## Minimum optical phonon frequency, elastic constant C33, elastic constant C12 and transverse speed of sound of crystals that contain platinum

The table lists minimum optical phonon frequency, elastic constant C33, elastic constant C12 and transverse speed of sound for 8 crystals that contain platinum. All values were calculated with PET-OMat-S in UPET.

```json
[
  {"crystal": "Ta2PtO6 (P4_2/mnm)", "min. optical phonon at Γ (cm⁻¹)": 54.84, "C33 (GPa)": 294, "C12 (GPa)": 154.70, "transverse speed of sound (km/s)": 2.6},
  {"crystal": "AlCoPt2 (R3m)", "min. optical phonon at Γ (cm⁻¹)": 55.56, "C33 (GPa)": 347, "C12 (GPa)": 141.90, "transverse speed of sound (km/s)": 2.3},
  {"crystal": "YAlPt (P-62m)", "min. optical phonon at Γ (cm⁻¹)": 78.69, "C33 (GPa)": 138, "C12 (GPa)": 73.45, "transverse speed of sound (km/s)": 2.0},
  {"crystal": "Al6Co3PtRu2 (P4/mmm)", "min. optical phonon at Γ (cm⁻¹)": 62.15, "C33 (GPa)": 296, "C12 (GPa)": 145.51, "transverse speed of sound (km/s)": 3.3},
  {"crystal": "FeCo3Pt2 (P3m1)", "min. optical phonon at Γ (cm⁻¹)": 17.21, "C33 (GPa)": 307, "C12 (GPa)": 150.75, "transverse speed of sound (km/s)": 2.2},
  {"crystal": "MnFe2Co5Pt2 (P4mm)", "min. optical phonon at Γ (cm⁻¹)": 60.17, "C33 (GPa)": 219, "C12 (GPa)": 129.74, "transverse speed of sound (km/s)": 2.6},
  {"crystal": "Al6Cu3PtRu2 (P4/mmm)", "min. optical phonon at Γ (cm⁻¹)": 54.88, "C33 (GPa)": 207, "C12 (GPa)": 119.69, "transverse speed of sound (km/s)": 3.0},
  {"crystal": "Co4Pt5 (I4/mmm)", "min. optical phonon at Γ (cm⁻¹)": 72.00, "C33 (GPa)": 241, "C12 (GPa)": 84.89, "transverse speed of sound (km/s)": 2.3}
]
```

Sorting by elastic constant C12 roughly reverses the order by minimum optical phonon frequency. The crystals with a higher elastic constant C12 mostly show a lower minimum optical phonon frequency. Not every pair fits. For Al6Co3PtRu2, the elastic constant C12 is 145.51 GPa, higher than the 119.69 GPa of Al6Cu3PtRu2. Its minimum optical phonon frequency of 62.15 cm⁻¹ is higher than the 54.88 cm⁻¹ of Al6Cu3PtRu2. At the top of the minimum optical phonon frequency range is YAlPt, with 78.69 cm⁻¹. At the bottom is FeCo3Pt2, with 17.21 cm⁻¹.